Calculated values of the surface energy and work function are reported here for 13 films with (110) faces that contain indium. All calculations used PBE as implemented in GPAW.

```
crystal        crystal structure    film  surface energy (J/m²)  work function (eV)
InN(110)               rock salt   6.7 Å                  1.359               4.569
InBi(110)            zinc blende  14.5 Å                  0.263               4.140
Al3InCu2(110)               Fmm2   8.7 Å                  0.847               4.180
ZrMnInAu(110)               P4mm   4.9 Å                  0.920               4.179
Li2LuIn(110)             Heusler   7.2 Å                  0.975               3.757
In(110)                   I4/mmm  21.9 Å                  0.369               3.994
In4Ni(110)                  Ccce   8.3 Å                  0.534               3.947
Al3In(110)                  Pmmm   7.2 Å                  0.532               4.051
LiInAg2(110)             Heusler   9.4 Å                  0.662               3.965
NaIn(110)              CsCl type   8.0 Å                  0.359               3.246
InTl(110)                   Imma   8.4 Å                  0.257               3.779
InTe(110)              rock salt   6.7 Å                  0.314               4.464
AlInPt(110)         half-Heusler   4.4 Å                  0.880               4.038
```

Comparing work function with surface energy across the table reveals no clear trend.